Results for films with (110) faces: density of states near the Fermi level and work function

With SIESTA 5.4.2, the density of states near the Fermi level and work function were computed at the LDA level for 16 films with (110) faces, which are collected in the following table. Relaxed structures from PBEsol served as input for the calculations reported here.

| crystal | crystal structure | film | DOS within 0.2 eV of the Fermi level (states/eV per atom) | work function (eV) |
|---|---|---|---|---|
| Ti2N(110) | I4_1/amd | 7.3 Å | 0.9 | 2.93 |
| Mo6C5(110) | C2/m | 4.4 Å | 0.8 | 3.97 |
| ZnNi(110) | P4/mmm | 11.3 Å | 0.4 | 4.29 |
| Ni(110) | fcc | 14.7 Å | 1.8 | 4.42 |
| Fe2PdPt(110) | Pmmm | 4.3 Å | 0.9 | 5.12 |
| Ni2SiGe(110) | Pmm2 | 9.0 Å | 0.3 | 4.78 |
| MnNiSb(110) | half-Heusler | 8.2 Å | 0.4 | 4.37 |
| MnAu4(110) | I4/m | 4.5 Å | 0.3 | 5.13 |
| LiGa2Ir(110) | Heusler | 8.5 Å | 0.4 | 4.12 |
| TaNbRu2(110) | P4/mmm | 8.6 Å | 1.0 | 4.57 |
| FeCoNi2(110) | Pmmm | 4.0 Å | 1.1 | 5.11 |
| Ni3Sn2Bi2(110) | C2/m | 7.7 Å | 0.5 | 4.42 |
| ZrSi(110) | Cmcm | 13.9 Å | 0.6 | 2.51 |
| HfTiN2(110) | P4/mmm | 6.6 Å | 0.4 | 2.69 |
| FeCo(110) | CsCl type | 4.0 Å | 0.8 | 4.91 |
| TiMoN(110) | Imma | 7.4 Å | 0.7 | 3.25 |

From these values, no systematic dependence of the density of states near the Fermi level on the work function can be identified. The work function of Ni(110) is 4.42 eV and that of MnNiSb(110) is 4.37 eV, so the two are close in this respect. Their density of states near the Fermi level, however, is 1.8 states/eV per atom and 0.4 states/eV per atom respectively.